# Calculated effective hole mass and band gap of crystals that contain yttrium

For 13 crystals that contain yttrium, the table gives the effective hole mass and band gap as calculated with PBE in VASP 6.6.1. As a rule, PBE underestimates band gaps relative to measurement. Calculations of this kind do not show whether all of these crystals can be made, and some of them exist only on paper.

| crystal | structure | hole mass (mₑ) | band gap (eV) |
|---|---|---|---|
| LuYTaNbO8 | P2 | 1.89 | 3.6 |
| Y3NbO7 | Cmmm | 1.54 | 2.7 |
| YH3O3 | P6_3/m | 1.06 | 3.8 |
| LuYAl2O6 | Pmma | 1.00 | 4.5 |
| GdYAl2O6 | R32 | 0.95 | 3.1 |
| LuY3O6 | Cm | 0.88 | 4.2 |
| Y2Si3P4O3 | P-42_1m | 0.86 | 1.3 |
| La2YAl3O9 | P-3m1 | 0.86 | 3.2 |
| Y3ZnTlAs3P | R3m | 0.81 | 1.0 |
| Y2ScAl3N6 | C2/m | 0.46 | 0.8 |
| YAlGaN3 | Imm2 | 0.42 | 1.4 |
| Y4AlN5 | C2/m | 0.41 | 0.4 |
| YAlN2 | P-6m2 | 0.17 | 0.3 |

No crystal here exceeds LuYAl2O6 in band gap, and none falls below YAlN2. In most cases, where the band gap is larger, the effective hole mass is larger too.

The tendency does not hold for LuY3O6 and Y3NbO7. Although LuY3O6 has a larger band gap (4.2 eV, compared with 2.7 eV), its effective hole mass is smaller: 0.88 mₑ against 1.54 mₑ. Among the crystals, 8 contain oxygen. Their band gaps average 3.3 eV, those of the others 0.8 eV.